For 6 germanium-doped crystals, the gap between filled and empty levels and maximum atomic spin moment were calculated with PBEsol, using GPAW. The results are gathered in the table below.

| crystal | crystal structure | defect | gap between filled and empty levels (eV) | max. spin moment of an atom (μB) |
|---|---|---|---|---|
| P | – | Ge-doped, sheet, cell of 32 atoms | 0.429 | 0.13 |
| AlBN2 | Pmc2_1 | Ge-doped, cell of 32 atoms | 0.200 | 0.11 |
| RbKAs2F12 | P-1 | Ge-doped, cell of 32 atoms | 0.102 | 0.12 |
| TaNbAl2O8 | Cm | Ge-doped, cell of 36 atoms | 0.018 | 0.29 |
| MoPO5 | P4/n | Ge-doped, cell of 28 atoms | 0.000 | 0.60 |
| BaLiP | P-62m | Ge-doped, cell of 27 atoms | 0.000 | 0.09 |

For these crystals the maximum atomic spin moment does not follow the gap between filled and empty levels in any clear way.